The table gives outward shift of the neighbours and maximum shift of a host atom for 10 point defects in crystals that contain rhodium, calculated with PET-MAD-S 1.6 in UPET.

```
crystal   crystal structure                                             defect  mean outward shift of neighbours (Å)  max. shift of a host atom (Å)
Al2RhIr              P4/mmm                Al-on-Rh antisite, cell of 32 atoms                                 0.073                          0.073
Cu6PtRh               P-6m2  Rh-on-Cu antisite (site 1 of 2), cell of 24 atoms                                 0.020                          0.062
AlRhRu                 I4mm                Rh-on-Ru antisite, cell of 27 atoms                                 0.019                          0.066
ThAlRh                P-62m                       Th vacancy, cell of 26 atoms                                 0.009                          0.228
BaRh2As2             I4/mmm                       As vacancy, cell of 24 atoms                                -0.009                          0.066
MgRh              CsCl type                       Rh vacancy, cell of 31 atoms                                -0.020                          0.039
YRh               CsCl type                 Rh-on-Y antisite, cell of 32 atoms                                -0.025                          0.145
Rh3Mo              P6_3/mmc                       Rh vacancy, cell of 23 atoms                                -0.034                          0.064
Rh                      hcp                       Rh vacancy, cell of 35 atoms                                -0.044                          0.053
LiRh                WC type                       Li vacancy, cell of 35 atoms                                -0.045                          0.095
```

The Th vacancy in ThAlRh has the largest maximum shift of a host atom in the table, 0.228 Å. The smallest belongs to the Rh vacancy in MgRh, with 0.039 Å. Across these crystals, maximum shift of a host atom and outward shift of the neighbours appear unrelated.